What follows is a table of 8 crystals that contain lanthanum. The maximum atomic spin moments in it were calculated at the LAK level with VASP. Before these calculations, the structures had been relaxed with a different method, r2SCAN. Only the mean atomic mass is not a result of the calculations, since it is just the formula weight divided by the number of atoms.

```
crystal,mean atomic mass (u),max. spin moment of an atom (μB)
La2TiNiO6 (Fm-3m),48.0,1.66
LaFeBi2O6 (R3),70.9,4.12
LaCrO3 (Pnma),47.8,2.80
La3TiAl2O9 (Cmmm),44.2,0.71
La2NiSnO6 (P4/mmm),55.1,1.70
La6TiVO12 (P-62m),56.2,1.78
LaMnO3 (Pnma),48.4,3.79
La3Sc2TiO9 (Cmmm),46.6,0.53
```

On the whole, maximum atomic spin moment and mean atomic mass rise together here. Where the maximum atomic spin moment is larger, the mean atomic mass is usually higher as well. LaCrO3 and La2NiSnO6 go against the trend. The maximum atomic spin moment is larger for LaCrO3 (2.80 μB versus 1.70 μB), but the mean atomic mass of LaCrO3 (47.8 u) is lower than that of La2NiSnO6 (55.1 u). LaMnO3 and La6TiVO12 are also an exception. The maximum atomic spin moment of LaMnO3 (3.79 μB) is larger than that of La6TiVO12 (1.78 μB), and still the mean atomic mass of LaMnO3 (48.4 u) is lower than the 56.2 u of La6TiVO12. Averaged over the 4 crystals that contain titanium, the maximum atomic spin moment comes to 1.17 μB, compared with 3.10 μB for the remaining ones.